Net spin moment per atom and volume per atom for crystals that contain lithium

The values in the table are not measured but calculated: net spin moment per atom and volume per atom for 13 crystals that contain lithium, obtained with PBE+U in VASP.

| crystal | structure | net moment per atom (μB) | volume per atom (Å³) |
|---|---|---|---|
| LiVAg2O4 | Pmn2_1 | 0.000 | 13.88 |
| Li2ZnFeF7 | Ima2 | 0.000 | 12.74 |
| Li3VO4 | Pmn2_1 | 0.000 | 10.96 |
| Li5MnCo4O10 | C2/m | 0.200 | 8.42 |
| Li3Mn5Tl4O12 | C2/m | 0.206 | 12.33 |
| Li6MnB4O10 | P-1 | 0.238 | 9.88 |
| Li3Fe4CoO8 | P-1 | 0.250 | 9.53 |
| LiMnAgF6 | P-3 | 0.333 | 13.20 |
| Li2V3O4F4 | Pm | 0.385 | 11.49 |
| Na2Li3MnO4 | Aea2 | 0.400 | 11.92 |
| Li2La2Mn3O10 | I4/mmm | 0.529 | 11.17 |
| LiMnSiO4 | P2_12_12_1 | 0.571 | 10.37 |
| LiGdSiO4 | Pnma | 1.000 | 12.65 |

Look at Li2ZnFeF7 (volume per atom 12.74 Å³, net spin moment per atom 0.000 μB) and LiGdSiO4 (volume per atom 12.65 Å³, net spin moment per atom 1.000 μB): close in the one, clearly apart in the other. In this table, the volume per atom and the net spin moment per atom show no clear relation. The 3 crystals that contain vanadium have a mean net spin moment per atom of 0.128 μB. The others have a mean of 0.373 μB.